### Calculated band gap and volume per atom of crystals that contain strontium

For 17 crystals that contain strontium, the band gap and volume per atom were calculated in the unnamed code at the r2SCAN level and are listed below.

<table>
<tr><th>crystal</th><th>band gap (eV)</th><th>volume per atom (Å³)</th></tr>
<tr><td>SrCaMg2O8 (P-1)</td><td>3.64</td><td>11.5</td></tr>
<tr><td>BaSrNb6O12 (R3m)</td><td>0.00</td><td>12.2</td></tr>
<tr><td>SrSc2TiO6 (P4/mmm)</td><td>0.32</td><td>12.5</td></tr>
<tr><td>SrCaSn2O6 (I-42m)</td><td>2.81</td><td>12.9</td></tr>
<tr><td>BaSrTiSnO6 (F-43m)</td><td>3.49</td><td>13.0</td></tr>
<tr><td>Sr3Ir2O7 (Ccce)</td><td>0.00</td><td>13.2</td></tr>
<tr><td>SrSnO3 (I4/mcm)</td><td>2.55</td><td>13.2</td></tr>
<tr><td>SrB2 (P6/mmm)</td><td>0.00</td><td>14.0</td></tr>
<tr><td>SrTa2O6 (P-31m)</td><td>4.95</td><td>14.4</td></tr>
<tr><td>Sr2CuO3 (Immm)</td><td>0.00</td><td>14.5</td></tr>
<tr><td>Sr2NbPbO6 (I4/m)</td><td>0.00</td><td>14.5</td></tr>
<tr><td>Ba2Sr2RuMoO8 (Amm2)</td><td>0.32</td><td>14.6</td></tr>
<tr><td>Sr2LaRuO6 (R-3)</td><td>1.10</td><td>14.8</td></tr>
<tr><td>SrGa2Ge2O8 (P-3)</td><td>3.70</td><td>15.2</td></tr>
<tr><td>Sr3EuSi8 (R32)</td><td>0.00</td><td>23.0</td></tr>
<tr><td>Sr3Nb2S7 (C2/m)</td><td>0.00</td><td>23.7</td></tr>
<tr><td>SrCd2As2 (P-3m1)</td><td>0.67</td><td>25.9</td></tr>
</table>

Band gap and volume per atom do not appear to be related in any clear way here. Of all entries, SrCd2As2 has the largest volume per atom at 25.9 Å³, while SrCaMg2O8 has the smallest at 11.5 Å³. For the 13 entries that contain oxygen, the mean volume per atom comes to 13.6 Å³. For the rest it is 21.6 Å³.